Calculated formation energy and density of states near the Fermi level of crystals of space group Cm

The following 8 crystals of space group Cm are shown with formation energy and density of states near the Fermi level. The calculations used PBEsol and were run in GPAW. The mean atomic mass is not a calculated result. It follows from the formula.

| crystal | formation energy (eV/atom) | DOS within 0.2 eV of the Fermi level (states/eV per atom) | mean atomic mass (u) |
|---|---|---|---|
| Si5GeC4 | 0.026 | 0.107 | 26 |
| InB4Sb5 | 0.397 | 0.138 | 77 |
| Al2CoNi | -0.512 | 0.522 | 43 |
| Ni3CuSn2Bi | -0.075 | 0.507 | 98 |
| VWSi3Ge | -0.387 | 0.335 | 65 |
| Si4GeC | 0.191 | 0.079 | 33 |
| CuGe4Te3Se2 | -0.118 | 0.374 | 89 |
| In2Ag2Sn | 0.033 | 0.365 | 113 |

Al2CoNi has the highest density of states near the Fermi level in the table, 0.522 states/eV per atom. Si4GeC has the lowest density of states near the Fermi level, 0.079 states/eV per atom. The density of states near the Fermi level and the formation energy tend to run opposite. A higher density of states near the Fermi level usually comes with a lower formation energy. Ni3CuSn2Bi and VWSi3Ge go against this. The density of states near the Fermi level of Ni3CuSn2Bi is higher, 0.507 states/eV per atom against 0.335 states/eV per atom. Yet its formation energy is higher, -0.075 eV/atom against -0.387 eV/atom. The table can be split by whether the crystals contain silicon. The 3 that do have a mean density of states near the Fermi level of 0.174 states/eV per atom. The others have a mean of 0.381 states/eV per atom.